### Calculated maximum zone-centre phonon frequency without LO shift and transverse speed of sound for crystals of space group R3m

The 13 crystals of space group R3m in this table are compared by maximum zone-centre phonon frequency without LO shift and transverse speed of sound. The calculations used PBEsol and were run in the unnamed code.

| crystal | max. phonon at Γ, no LO shift (cm⁻¹) | transverse speed of sound (km/s) |
|---|---|---|
| B5SbAsP3 | 782.08 | 5.27 |
| TaVC2 | 669.53 | 2.90 |
| ZrNbC | 623.63 | 2.46 |
| TiNbN2 | 573.10 | 3.39 |
| GaAlP2 | 437.30 | 3.89 |
| AlGa2In2P5 | 436.87 | 3.15 |
| Ga2In3As3P2 | 327.26 | 2.53 |
| InAlSb2 | 306.28 | 2.21 |
| Pb2ClF3 | 296.78 | 1.43 |
| In4CdSb4S | 286.54 | 1.88 |
| Zn4CdTeSe4 | 228.93 | 2.03 |
| ZnInAsTe | 226.05 | 2.09 |
| Zn5Cd2Te7 | 196.16 | 1.86 |

No crystal in the table exceeds the maximum zone-centre phonon frequency without LO shift of B5SbAsP3, which is 782.08 cm⁻¹, and none falls below that of Zn5Cd2Te7, which is 196.16 cm⁻¹. There is a general tendency for the transverse speed of sound to be higher where the maximum zone-centre phonon frequency without LO shift is higher. Compare TaVC2 (maximum zone-centre phonon frequency without LO shift 669.53 cm⁻¹, transverse speed of sound 2.90 km/s) with GaAlP2 (maximum zone-centre phonon frequency without LO shift 437.30 cm⁻¹, transverse speed of sound 3.89 km/s). The maximum zone-centre phonon frequency without LO shift is higher for TaVC2, but the transverse speed of sound is lower, contrary to the tendency. Among the 3 crystals that contain tellurium, the maximum zone-centre phonon frequency without LO shift averages 217.05 cm⁻¹, and among the others it averages 473.94 cm⁻¹.